# Crystals of two elements compared by density and volume per atom

Using PBE in JDFTx, we obtained the density and volume per atom of 9 crystals of two elements. The table shows them. The mean atomic mass follows directly from the composition. It is not computed.

| crystal | structure | density (g/cm³) | volume per atom (Å³) | mean atomic mass (u) |
|---|---|---|---|---|
| WC | WC type | 15.4 | 10.53 | 97.9 |
| CuAu | P4/mmm | 14.8 | 14.66 | 130.3 |
| CuAu | CsCl type | 14.6 | 14.81 | 130.3 |
| TaC | rock salt | 14.3 | 11.20 | 96.5 |
| AlCo | CsCl type | 6.1 | 11.77 | 43.0 |
| TiTe | zinc blende | 4.8 | 30.62 | 87.7 |
| MoS2 | P6_3/mmc | 4.4 | 20.10 | 53.4 |
| NaCl | CsCl type | 2.3 | 21.48 | 29.2 |
| NaCl | rock salt | 2.1 | 23.12 | 29.2 |

WC has the highest density, 15.4 g/cm³. NaCl (rock salt) has the lowest density, 2.1 g/cm³. In most cases, a higher density goes with a higher mean atomic mass. Compare WC with CuAu (CsCl type). The density of WC is higher, at 15.4 g/cm³ against 14.6 g/cm³. But its mean atomic mass is lower, at 97.9 u against 130.3 u. CuAu (CsCl type) is less dense than WC despite its heavier atoms. The reason is the room they take up: the volume per atom is 14.81 Å³, against 10.53 Å³ for WC.

Densities from PBE are usually slightly too low, because its volumes are slightly too large.